### Crystals that contain hydrogen: minimum direct gaps

For 9 crystals that contain hydrogen, the table gives the minimum direct gaps. The calculations used SCAN as implemented in GPAW 26.7.0. All structures were first relaxed with PBEsol. The column for mean atomic mass is derived from the formula alone.

```
crystal	mean atomic mass (u)	minimum direct gap (eV)
AlH3 (Pnnm)	7.5	3.9
K2MgH2F2 (I4/mmm)	20.4	5.3
MgZnHF3 (Cmcm)	24.6	5.9
KSrH3 (cubic perovskite)	25.9	2.2
NaAgH2F4 (C2/m)	26.1	2.8
SrGaSiH (P3m1)	46.6	1.4
Sr2HN (R-3m)	47.6	2.1
SrGaGeH (P3m1)	57.7	0.7
SrGaSnH (P3m1)	69.3	0.6
```

In general, a higher mean atomic mass goes with a smaller minimum direct gap, with some exceptions. MgZnHF3 and AlH3 go against this tendency. The mean atomic mass of MgZnHF3 is higher (24.6 u against 7.5 u), yet its minimum direct gap is larger (5.9 eV against 3.9 eV). The mean minimum direct gap is 1.4 eV over the 5 crystals that contain strontium and 4.5 eV over the remaining ones. The minimum direct gap ranges from 0.6 eV for SrGaSnH to 5.9 eV for MgZnHF3. In the series SrGaSiH 1.4 eV, SrGaGeH 0.7 eV, SrGaSnH 0.6 eV, the minimum direct gap decreases at every step.